## Volume per atom, effective electron mass and formation energy of crystals that contain silicon

Calculated values of volume per atom, effective electron mass and formation energy are given below for 11 crystals that contain silicon. All were obtained with PBE using the unnamed code.

```
crystal      structure  volume per atom (Å³)  electron mass (mₑ)  formation energy (eV/atom)
Na4SiGeS4O2         Cm                  21.2               0.435                     −1.3378
SiGe2Sn3O12         P2                  16.2               0.447                     −1.6395
Na4SiGeSO5          Cm                  15.8               0.446                     −1.8044
SiO2            C222_1                  15.7               0.554                     −2.7822
SiSn3C4          P-43m                  14.7               2.267                      0.5640
HfSi5N8             Pm                  11.6               0.917                     −1.0093
HfSi4C5           P3m1                  11.6               0.507                     −0.1412
HfSi2SnO8         Imm2                  10.4               0.325                     −2.4062
Si3Ge3N8          R-3m                   9.3               0.330                     −0.3288
TiSiO4         P-42_1m                   9.3               2.138                     −2.7316
SiGeO4            Cmmm                   8.9               0.322                     −2.0609
```

Within this set of crystals, the effective electron mass shows no evident dependence on the formation energy. A mean formation energy of −2.1089 eV/atom is found for the 7 crystals that contain oxygen, compared with −0.2288 eV/atom for the remainder. Whether each of these crystals can actually be made is not shown by such calculations, and some are known only on paper.